**Calculated density and lattice parameter a of crystals of space group Pm-3m that contain boron**

This table holds calculated density and lattice parameter a for 8 crystals of space group Pm-3m that contain boron. The calculations used LAK as implemented in VASP.

```
crystal	density (g/cm³)	a (Å)
Hf4BN3	12.95	4.616
LaB6	4.67	4.169
BaB6	4.23	4.298
Ti4BN3	5.00	4.329
Sc3InB	4.08	4.733
Sc3TlB	5.49	4.730
Zr4BN3	6.69	4.698
LaPd3B	8.68	4.477
```

In this set, the lattice parameter a is no guide to the density. Ti4BN3 4.329 Å, Zr4BN3 4.698 Å, Hf4BN3 4.616 Å: one element replaced down the group, the lattice parameter a not monotonic.